Crystals that contain vanadium: longitudinal speed of sound and volume per atom

The table lists the longitudinal speed of sound and volume per atom of 11 crystals that contain vanadium, calculated with SevenNet-0 in SevenNet 0.13.0.

```
crystal,structure,longitudinal speed of sound (km/s),volume per atom (Å³)
YV2InO8,I-4,6.08,11.88
Ta2VCN2,P3m1,5.80,10.65
VNiMo2Si2,Pmma,6.15,13.55
NbV5Pt2,P-4m2,5.55,14.69
VMoSi4,C2/m,7.41,13.26
TiVO4,C2/c,7.65,10.57
Na2V3Cl8,R-3m,3.53,24.12
Sm2NbVO8,I-4,5.36,13.19
Ta2NbVO8,C222,5.12,13.29
Ti4V4Mn4FeCo3,I4mm,6.34,12.41
Nb5VPt2,P-4m2,4.78,17.14
```

Crystals with a higher longitudinal speed of sound mostly have a smaller volume per atom. VMoSi4 and Ta2VCN2 break the pattern. The longitudinal speed of sound is 7.41 km/s for VMoSi4 and 5.80 km/s for Ta2VCN2, yet the volume per atom of VMoSi4, 13.26 Å³, is larger than the 10.65 Å³ of Ta2VCN2. Another exception is found for VNiMo2Si2. With 6.15 km/s, its longitudinal speed of sound is higher than the 5.36 km/s of Sm2NbVO8, but its volume per atom (13.55 Å³) is larger than that of Sm2NbVO8 (13.19 Å³).

The results say nothing about whether each crystal can be made. Some of them have been described only on paper.